Here are 12 crystals that contain boron, each with its volume per atom, longitudinal speed of sound and shear modulus. None of these numbers is measured. They come from PET-OMAD-S calculations that I ran in UPET 0.3.1.

```
crystal      structure  volume per atom (Å³)  longitudinal speed of sound (km/s)  shear modulus (GPa)
BP         zinc blende                 11.53                                10.6                  134
GaAg2BS4           I-4                 18.26                                 4.8                   22
GaB4As5             Cm                 15.11                                 6.5                   85
TiV2B6            R-3m                  7.88                                10.6                  231
Ta2MoB6           R-3m                  8.90                                 6.8                  176
RbBC7             Amm2                 13.74                                 8.7                   65
Ga2BSbAs2         P3m1                 21.04                                 4.9                   44
Y2MgB6            R-3m                 11.16                                 8.6                  131
SrTiB4C4          P4/m                  9.64                                 8.8                  100
LaRu3B2         P6/mmm                 13.34                                 5.7                   79
Al3BP4           P-43m                 17.99                                 8.1                   51
BPSe4              I-4                 22.16                                 3.4                   17
```

Crystals with a higher longitudinal speed of sound mostly turn out to have a higher shear modulus as well. RbBC7 and Ta2MoB6 break the pattern. With 8.7 km/s, RbBC7 has the higher longitudinal speed of sound (against 6.8 km/s for Ta2MoB6), while its shear modulus of 65 GPa is lower than the 176 GPa of Ta2MoB6. On average, the longitudinal speed of sound is 5.4 km/s for the 3 crystals that contain gallium and 7.9 km/s for the rest.